# Table of formation energy, band gap, minimum optical phonon frequency and maximum zone-centre phonon frequency without LO shift for crystals of space group P3m1

This entry collects the formation energy, band gap, minimum optical phonon frequency and maximum zone-centre phonon frequency without LO shift of 9 crystals of space group P3m1. The values are results of PBE+D3(BJ) calculations performed with VASP.

```
crystal,formation energy (eV/atom),band gap (eV),min. optical phonon at Γ (cm⁻¹),"max. phonon at Γ, no LO shift (cm⁻¹)"
SnPI,-0.16,0.000,37,287.6
Hg2PI,-0.09,0.000,22,290.1
TiAsCl,-0.91,0.502,141,319.7
MgHgS2,-0.83,0.847,41,334.7
ZrTiS4,-1.50,0.262,20,365.0
Nb2SeS3,-1.09,0.000,21,388.0
ScGaO3,-2.65,1.731,97,709.4
SiPbN2,-0.18,0.833,120,927.9
MoSnTeO8,-1.37,1.536,-93,984.0
```

In general, a larger band gap is accompanied by a higher maximum zone-centre phonon frequency without LO shift, though the relation is not strict. An exception is found in TiAsCl and Nb2SeS3. The band gap of TiAsCl is larger (0.502 eV against 0.000 eV), but its maximum zone-centre phonon frequency without LO shift, at 319.7 cm⁻¹, is lower than that of Nb2SeS3, at 388.0 cm⁻¹. MgHgS2 and SiPbN2 have nearly the same band gap (0.847 eV and 0.833 eV) but clearly different values of maximum zone-centre phonon frequency without LO shift (334.7 cm⁻¹ and 927.9 cm⁻¹). As a rule, PBE+D3(BJ) yields band gaps that are smaller than the measured ones. By convention, an imaginary phonon frequency is reported in the table as a negative value. A structure that shows one is not stable in this form.